The table below gives the elastic constant C33 and transverse speed of sound of 20 crystals of space group P4mm, calculated with MACE-MPA-0 in MACE 0.3.16.

| crystal | C33 (GPa) | transverse speed of sound (km/s) |
|---|---|---|
| TiAlNiRh | 247.6 | 2.754 |
| Ti2SnPbO6 | 74.8 | 2.533 |
| InCu9SnSb | 142.6 | 1.905 |
| TiAlCu2 | 156.5 | 2.925 |
| TiAlNiRu | 288.2 | 3.405 |
| TaWSi2Ge2 | 377.3 | 3.406 |
| W2Si3Ge | 534.9 | 4.124 |
| Th2BiIO2 | 40.2 | 1.884 |
| NiPtRu2 | 309.7 | 3.026 |
| TaCo3Ru3Mo | 375.3 | 3.159 |
| MnCdCoSi | 180.0 | 2.815 |
| K2Ca2AsP | 37.5 | 2.102 |
| SrNbRu2Si2 | 84.8 | 2.381 |
| WMoSi2Ge2 | 396.2 | 4.025 |
| Th2SbIO2 | 189.3 | 2.496 |
| Al2CoRu | 344.8 | 4.054 |
| Ta3W3N4 | 323.4 | 2.435 |
| PbTiO3 | 73.0 | 2.439 |
| NiRuSiGe | 193.8 | 2.120 |
| FeBiSO2 | 159.2 | 2.442 |

If we sort the table by transverse speed of sound, W2Si3Ge comes out on top with 4.124 km/s and Th2BiIO2 at the bottom with 1.884 km/s. You will see that transverse speed of sound and elastic constant C33 tend to rise together: where the transverse speed of sound is higher, the elastic constant C33 is mostly higher as well. The tendency does not hold everywhere. Take TiAlCu2 and Ta3W3N4: TiAlCu2 has the higher transverse speed of sound, 2.925 km/s against 2.435 km/s, but its elastic constant C33 of 156.5 GPa is lower than the 323.4 GPa of Ta3W3N4. If we split the table, the 4 crystals that contain tungsten average 3.498 km/s in transverse speed of sound, and the rest average 2.652 km/s. The transverse speed of sound hardly differs between Ta3W3N4 (2.435 km/s) and PbTiO3 (2.439 km/s). The elastic constant C33, on the other hand, does: 323.4 GPa against 73.0 GPa.